**Calculated maximum zone-centre phonon frequency without LO shift, volume per atom, shear modulus and Debye temperature for crystals that contain titanium**

Calculations with PET-OMat-S in UPET supplied the maximum zone-centre phonon frequency without LO shift, volume per atom, shear modulus and Debye temperature for the 13 crystals that contain titanium listed here.

```
crystal      structure  max. phonon at Γ, no LO shift (cm⁻¹)  volume per atom (Å³)  shear modulus (GPa)  elastic Debye temperature (K)
HfTiAg            I4mm                                 235.0                  19.1                   44                            266
TiTaNb2Co4        Amm2                                 263.6                  14.0                   52                            324
TiCo3       Cu3Au type                                 288.9                  11.4                   79                            460
Ti2CuIr         P4/mmm                                 306.3                  14.7                   55                            321
TiGaNiRu          P4mm                                 317.7                  13.7                   78                            423
TiVMnCo           P4mm                                 348.3                  12.5                   78                            478
TiVMnRu           P4mm                                 360.1                  13.3                   98                            494
TiTaW2Si4         Pmm2                                 408.7                  15.3                   62                            341
Ti4AlCoN2        P-6m2                                 573.1                  12.5                   86                            590
Y3TiN4            Cmmm                                 605.8                  13.3                  126                            648
Hf2TiNbO8         Cmm2                                 723.7                  12.1                   96                            531
Ti2VSiC4          P3m1                                 764.4                  12.1                   64                            596
TiSiO4           I-4m2                                 774.0                  10.3                   89                            743
```

The Debye temperature ranges from 266 K for HfTiAg to 743 K for TiSiO4. As a rule, though not without exceptions, the maximum zone-centre phonon frequency without LO shift rises with the Debye temperature. The trend fails for TiCo3 against TiTaW2Si4: TiCo3 leads in Debye temperature (460 K against 341 K), but its maximum zone-centre phonon frequency without LO shift is lower (288.9 cm⁻¹ against 408.7 cm⁻¹).